**Effective hole mass, longitudinal speed of sound and Young's modulus across crystals that contain tin**

This table holds effective hole mass, longitudinal speed of sound and Young's modulus for 10 crystals that contain tin. The values come from PBEsol calculations in CP2K. Unlike the other columns, the mean atomic mass follows directly from the formula.

```
crystal	hole mass (mₑ)	longitudinal speed of sound (km/s)	Young's modulus (GPa)	mean atomic mass (u)
GeSnC6 (P-42m)	0.4	9.0	420.2	32.93
Si3SnC4 (P-43m)	0.6	9.3	351.4	31.38
Ba2ZrSnO6 (P4/mmm)	1.1	6.5	235.6	58.06
ZnSnO3 (R32)	1.6	5.9	145.4	46.42
Zn2GeSnO6 (R3)	2.2	5.9	127.5	41.81
SnSb2O6 (P-31m)	0.6	5.1	106.3	50.91
SnSbClO2 (Cmcm)	0.9	4.1	68.2	61.58
SnPb4Te5 (I4/mmm)	0.1	3.2	67.2	158.55
Ge4SnTe2S3 (R3m)	0.2	3.8	59.8	76.06
Ti3SnS8 (P-4)	1.7	3.3	25.9	43.23
```

As a rule, a higher longitudinal speed of sound goes with a higher Young's modulus in this table. Compare Si3SnC4 and GeSnC6: the longitudinal speed of sound is 9.3 km/s against 9.0 km/s, the Young's modulus 351.4 GPa against 420.2 GPa, so Si3SnC4 combines a higher longitudinal speed of sound with a Young's modulus that is lower. The longitudinal speed of sound ranges from 3.2 km/s for SnPb4Te5 to 9.3 km/s for Si3SnC4.